For 8 crystals of space group P312 that contain tellurium, the table gives the mean nearest-neighbour distance, formation energy, density and lattice parameter c. These values come from calculations with PBE, carried out in VASP.

```
crystal      mean nearest-neighbour distance (Å)  formation energy (eV/atom)  density (g/cm³)   c (Å)
LuTiTeO6                                  2.0286                     −2.3812             6.52  4.7379
SrGeTeO6                                  2.0064                     −1.8177             5.05  5.4931
SrGeTeS6                                  2.4841                     −0.3408             3.47  6.6298
SrGeTeSe6                                 2.6368                     −0.2914             4.71  6.8897
MnCdTe2                                   2.9447                     −0.1480             6.51  6.8771
Mn3ZnCd2Te6                               2.9261                     −0.1236             6.47  6.8079
Mn3Zn2CdTe6                               2.8931                     −0.1205             6.48  6.6796
MnZnTe2                                   2.8745                     −0.1162             6.48  6.5557
```

Of all the crystals listed, SrGeTeSe6 has the largest lattice parameter c (6.8897 Å) and LuTiTeO6 the smallest (4.7379 Å). The lattice parameter c and the mean nearest-neighbour distance tend to move together. A larger lattice parameter c usually comes with a larger mean nearest-neighbour distance, but not in every case. SrGeTeSe6 does not fit this tendency: its lattice parameter c is larger than that of Mn3ZnCd2Te6 (6.8897 Å against 6.8079 Å), yet its mean nearest-neighbour distance is smaller (2.6368 Å against 2.9261 Å).